The table below lists the mean nearest-neighbour distance and density of 14 crystals that contain hafnium, all of which were calculated with PBEsol in the unnamed code.

| crystal | mean nearest-neighbour distance (Å) | density (g/cm³) |
|---|---|---|
| HfTi3O8 (Amm2) | 1.88 | 5.623 |
| SrHfGa2O6 (Imm2) | 2.00 | 7.469 |
| HfCoB2 (I-4m2) | 2.00 | 10.526 |
| ZrHfO4 (P2_1/c) | 2.09 | 7.333 |
| Hf2Al3C4 (P6_3/mmc) | 2.09 | 7.718 |
| HfTiN2 (P4/nmm) | 2.10 | 10.057 |
| Zr2Hf2SnO10 (R-3m) | 2.19 | 8.383 |
| Zr3HfC4 (P4/mmm) | 2.32 | 8.243 |
| Hf4SiC3 (P6_3/mmc) | 2.32 | 11.761 |
| HfSi2Ge3 (Cm) | 2.44 | 6.273 |
| HfNi3 (P6_3/mmc) | 2.53 | 11.837 |
| Hf3As2 (C2/m) | 2.68 | 11.993 |
| Hf3Ge2 (P4/mbm) | 2.68 | 12.343 |
| Hf6Ge7Sn (C2/m) | 2.73 | 10.854 |

Of all the entries, Hf3Ge2 shows the highest density, namely 12.343 g/cm³, and HfTi3O8 the lowest, namely 5.623 g/cm³. In most cases, the crystals whose mean nearest-neighbour distance is larger are also those whose density is higher. Against this trend, HfSi2Ge3 combines a larger mean nearest-neighbour distance than HfCoB2 (2.44 Å versus 2.00 Å) with a density that is lower (6.273 g/cm³ versus 10.526 g/cm³). ZrHfO4 and HfTiN2 have almost the same mean nearest-neighbour distance (2.09 Å and 2.10 Å), yet their density differs clearly, at 7.333 g/cm³ and 10.057 g/cm³.